What follows is a table of 13 point defects in crystals that contain zirconium, each given with its substitution energy and density of states near the Fermi level. None of these figures was measured: they come from calculations with PBEsol, carried out in Quantum ESPRESSO.

| crystal | crystal structure | defect | substitution energy (eV) | DOS within 0.4 eV of the Fermi level (states/eV per atom) |
|---|---|---|---|---|
| Zr2Si | I4/mcm | Zn-doped, cell of 24 atoms | 2.086 | 0.68 |
| Zr4C3N | R-3m | O-doped, cell of 32 atoms | -1.810 | 0.20 |
| Zr3TiN4 | P4/mmm | C-doped, cell of 32 atoms | 1.876 | 0.36 |
| ZrHf2CN2 | P3m1 | B-doped, cell of 24 atoms | 0.991 | 0.27 |
| Zr5Pb3 | P6_3/mcm | Sn-doped, cell of 32 atoms | -0.822 | 0.71 |
| Zr3TaAl2C2 | P3m1 | B-doped, cell of 32 atoms | 1.478 | 0.42 |
| Zr3Ag | P4/mmm | Cd-doped, −1% biaxial strain in the (001) plane, cell of 32 atoms | -0.408 | 1.19 |
| ZrHfMo4 | F-43m | V-doped, cell of 24 atoms | 1.569 | 0.64 |
| ZrHfC2 | P4/mmm | Ti-doped, cell of 32 atoms | 0.433 | 0.15 |
| ZrNbO4 | P-4m2 | Ta-doped, cell of 24 atoms | 3.025 | 0.65 |
| ZrTi5 | P-6m2 | Ta-doped, cell of 24 atoms | 0.267 | 1.23 |
| ZrHfTiN3 | Imm2 | C-doped, cell of 30 atoms | 1.770 | 0.37 |
| Zr3Hf | P6_3/mmc | W-doped, cell of 24 atoms | 1.425 | 1.11 |

Within this set, substitution energy and density of states near the Fermi level vary without an evident link. The 4 crystals that contain carbon have a mean density of states near the Fermi level of 0.26 states/eV per atom, the others one of 0.77 states/eV per atom.